Density, volume per atom and formation energy across crystals that contain antimony

So we have 7 crystals that contain antimony. For each, the table shows the density, volume per atom and formation energy, calculated with revTPSS. The code was VASP.

```
crystal              density (g/cm³)  volume per atom (Å³)  formation energy (eV/atom)
In4BiSbP2 (Pmm2)               5.703                  31.0                      0.0091
InSb (wurtzite)                5.603                  35.1                     -0.0273
In4SbAs2P (Pmm2)               5.374                  29.4                     -0.1168
Ga2SbP (P3m1)                  4.981                  24.4                     -0.1471
NaSnSb (P4/nmm)                4.473                  32.6                     -0.1591
Nb4Fe4Sb3As (P-43m)            8.597                  16.7                     -0.3532
NaLiSb2Se4 (Pmm2)              5.035                  24.3                     -0.6658
```

Which crystal has the largest volume per atom? That's InSb, at 35.1 Å³. The smallest belongs to Nb4Fe4Sb3As, at 16.7 Å³. Now compare the volume per atom with the formation energy. A larger volume per atom mostly comes with a higher formation energy.

But look at NaSnSb and In4SbAs2P. NaSnSb has the larger volume per atom, 32.6 Å³ against 29.4 Å³. Yet its formation energy is lower: -0.1591 eV/atom against -0.1168 eV/atom. Here's a pair worth a look. Volume per atom: 24.4 Å³ for Ga2SbP, 24.3 Å³ for NaLiSb2Se4. Close. Formation energy: -0.1471 eV/atom and -0.6658 eV/atom. Not close. Mean volume per atom: 31.8 Å³ for the 3 crystals that contain indium, 24.5 Å³ for the others.

These results say nothing about whether the crystals can be made. Some of them have only been proposed on paper.